# Crystals that contain scandium, with calculated band gap and formation energy

For 18 crystals that contain scandium, the band gap and formation energy were calculated with r2SCAN, using GPAW. The results are given in the following table.

| crystal | structure | band gap (eV) | formation energy (eV/atom) |
|---|---|---|---|
| Sc4Cu3Au | Im-3m | 0.0 | -0.44 |
| ScGe2BiO6 | Amm2 | 0.0 | -1.61 |
| ScOs2 | P6_3/mmc | 0.0 | -0.44 |
| ScGeSbTe2Se2 | I-4m2 | 0.0 | -0.58 |
| ScCuTe2 | P3m1 | 0.4 | -0.92 |
| ScAlCd4O7 | P6_3/mmc | 0.7 | -2.00 |
| Sc2O3 | P4_2/mcm | 0.8 | -3.40 |
| ScTlSe2 | R-3m | 0.9 | -1.46 |
| ScAlN2 | P4/mmm | 1.2 | -1.61 |
| Sc2NbPb4BiO12 | Pmm2 | 1.2 | -2.13 |
| Sc5Al3N8 | P3m1 | 1.8 | -1.75 |
| ScAlAs2 | P3m1 | 1.9 | -0.81 |
| MgSc2SnO6 | Imm2 | 2.2 | -2.90 |
| ScNb2AlO8 | C222 | 2.3 | -3.16 |
| Y3ScO6 | P3m1 | 4.1 | -3.79 |
| ScTa2InO8 | P2 | 4.2 | -3.05 |
| Sc2GeSnO7 | Cm | 4.3 | -2.69 |
| Mg3Sc2Al3InO12 | Cm | 4.4 | -3.12 |

A nearly equal formation energy (-3.16 eV/atom for ScNb2AlO8, -3.12 eV/atom for Mg3Sc2Al3InO12) does not bring an equal band gap here: the values are 2.3 eV and 4.4 eV. In general, the band gap is smaller where the formation energy is higher. One departure from this concerns ScAlAs2 and ScAlCd4O7. Although the formation energy of ScAlAs2 is higher, at -0.81 eV/atom against -2.00 eV/atom, its band gap is larger, at 1.9 eV against 0.7 eV. A mean formation energy of -2.79 eV/atom is found for the 10 crystals that contain oxygen, and one of -1.00 eV/atom for the others.